**Sheets that contain bismuth compared by layer spacing and energy above the bulk**

The table below lists the layer spacing and energy above the bulk of 10 sheets that contain bismuth, all calculated with SevenNet-l3i5+D3(BJ) in SevenNet 0.13.0.

```
crystal          form  layer spacing (Å)  energy above the bulk (J/m²)
BiTeCl       3 layers              6.290                          0.28
Bi2SeS2      2 layers              9.234                          0.35
Bi2Se3       3 layers              9.527                          0.39
BiSb3Te3Se3  2 layers              9.911                          0.41
BiSbTeSe2    3 layers              9.660                          0.41
Bi2Sb2Te5S   2 layers             10.013                          0.42
BiSbTe2Se    2 layers              9.950                          0.42
BiSbTe3      3 layers             10.092                          0.45
InBiPCl      2 layers              7.561                          0.59
LuBiS2O      2 layers             13.964                          0.72
```

Compare the layer spacing with the energy above the bulk: where one is larger, the other is usually higher too. A counterexample is found in BiSb3Te3Se3 and InBiPCl: 9.911 Å against 7.561 Å in layer spacing, so BiSb3Te3Se3 has the larger layer spacing, but 0.41 J/m² against 0.59 J/m² in energy above the bulk, so its energy above the bulk is lower.

Averaged over the 6 crystals that contain tellurium, the energy above the bulk is 0.40 J/m². For the remaining crystals the average is 0.51 J/m². No crystal in the table exceeds LuBiS2O in energy above the bulk (0.72 J/m²), and none falls below BiTeCl (0.28 J/m²).